Calculated density, minimum direct gap and mean nearest-neighbour distance for crystals of space group Pm

The table below lists the density, minimum direct gap and mean nearest-neighbour distance of 10 crystals of space group Pm, which I calculated with r2SCAN in the unnamed code. Unlike the other columns, the mean atomic mass came from the formula alone.

| crystal | density (g/cm³) | minimum direct gap (eV) | mean atomic mass (u) | mean nearest-neighbour distance (Å) |
|---|---|---|---|---|
| AlInSbAs | 4.9 | 0.517 | 84.6 | 2.58 |
| Al2In2SbAs3 | 4.8 | 0.841 | 78.8 | 2.53 |
| Ga7InAs8 | 5.3 | 0.735 | 75.1 | 2.46 |
| Ga2AsP | 4.7 | 1.521 | 61.3 | 2.39 |
| GaIn3N4 | 6.7 | 0.341 | 58.8 | 2.05 |
| Zr2BiAs3S12 | 3.1 | 1.031 | 55.6 | 2.29 |
| Sc4GaInN6 | 5.5 | 1.473 | 37.4 | 2.21 |
| Al5In3N8 | 5.0 | 2.058 | 37.0 | 1.93 |
| Al2GaInN4 | 5.2 | 2.115 | 36.8 | 1.93 |
| HfSi7C8 | 4.4 | 2.274 | 29.4 | 1.89 |

There was a general tendency for a higher mean atomic mass to go with a larger mean nearest-neighbour distance. GaIn3N4 and Zr2BiAs3S12 did not fit this. The mean atomic mass of GaIn3N4 was higher (58.8 u against 55.6 u), but its mean nearest-neighbour distance was smaller, 2.05 Å against 2.29 Å. The mean nearest-neighbour distance ranged from 1.89 Å for HfSi7C8 up to 2.58 Å for AlInSbAs.

These results said nothing about whether each crystal can actually be made. Some of them exist only on paper.